Log entry, films that contain hydrogen: electron affinity and minimum direct gap

We ran PBE calculations in the unnamed code on 7 films that contain hydrogen and collected their electron affinity and minimum direct gap in the table below.

| crystal | crystal structure | film | electron affinity (eV) | minimum direct gap (eV) |
|---|---|---|---|---|
| RbBH4(001) | F-43m | 17.4 Å | 0.91 | 5.64 |
| NaHClF(11-20) | R3m | 10.2 Å | 2.14 | 4.80 |
| CaH2(100) | Pnma | 11.8 Å | 2.22 | 3.44 |
| LaHS(100) | P4/nmm | 4.1 Å | 2.83 | 2.77 |
| Cd3H2F4(111) | – | 10 Å, H at the surface | 3.39 | 2.38 |
| InHO2(100) | Pmn2_1 | 6.7 Å | 5.08 | 1.66 |
| AgHF2(10-10) | R-3m | 5.6 Å | 5.34 | 1.13 |

The largest minimum direct gap belongs to RbBH4(001), with 5.64 eV, and the smallest minimum direct gap to AgHF2(10-10), with 1.13 eV. The order by electron affinity is the order by minimum direct gap turned upside down, for every crystal in the table.